### Results for crystals of space group R3m: band gap and effective electron mass

Scope: 11 crystals of space group R3m. Quantities: band gap and effective electron mass. All were calculated with PBEsol in VASP 6.6.1.

| crystal | band gap (eV) | electron mass (mₑ) |
|---|---|---|
| LuGe3H3O6 | 1.95 | 0.81 |
| ZrSiGe4N8 | 1.82 | 0.23 |
| Mg4Cd3Se3S4 | 1.20 | 0.17 |
| MgZn3O4 | 0.99 | 0.18 |
| BeCd4Te5 | 0.88 | 0.08 |
| Ti2NiPtSn2 | 0.62 | 1.38 |
| Al8Sb3AsP4 | 0.49 | 0.33 |
| Sr2SeSO2 | 0.48 | 0.61 |
| InBSbP | 0.39 | 0.32 |
| YVNi2Sn2 | 0.36 | 0.70 |
| B5Sb2AsP2 | 0.30 | 0.31 |

No clear link between the band gap and the effective electron mass appears in these results. The effective electron mass ranges from 0.08 mₑ for BeCd4Te5 to 1.38 mₑ for Ti2NiPtSn2.